## Crystals that contain arsenic compared by elastic constant C33 and elastic constant C11

This table holds elastic constant C33 and elastic constant C11 for 6 crystals that contain arsenic. The values come from revPBE+D3(BJ) calculations in CP2K.

```
crystal   structure  C33 (GPa)  C11 (GPa)
GePbAs2         R3m      44.31       44.6
SiPbAs2         R3m      51.72       54.5
As2Te2S         R3m      81.70       26.6
AlIn2As3       P3m1     118.97      108.2
Al3As2P        P3m1     161.91      151.4
Al2AsP          R3m     166.49      155.7
```

The elastic constant C33 is highest for Al2AsP (166.49 GPa) and lowest for GePbAs2 (44.31 GPa). Elastic constant C11 and elastic constant C33 mostly rise together here. Compare GePbAs2 and As2Te2S: the elastic constant C11 is 44.6 GPa against 26.6 GPa, the elastic constant C33 44.31 GPa against 81.70 GPa, so GePbAs2 combines a higher elastic constant C11 with an elastic constant C33 that is lower. Averaged over the 3 crystals that contain aluminium, the elastic constant C33 is 149.12 GPa. The remaining crystals average 59.24 GPa.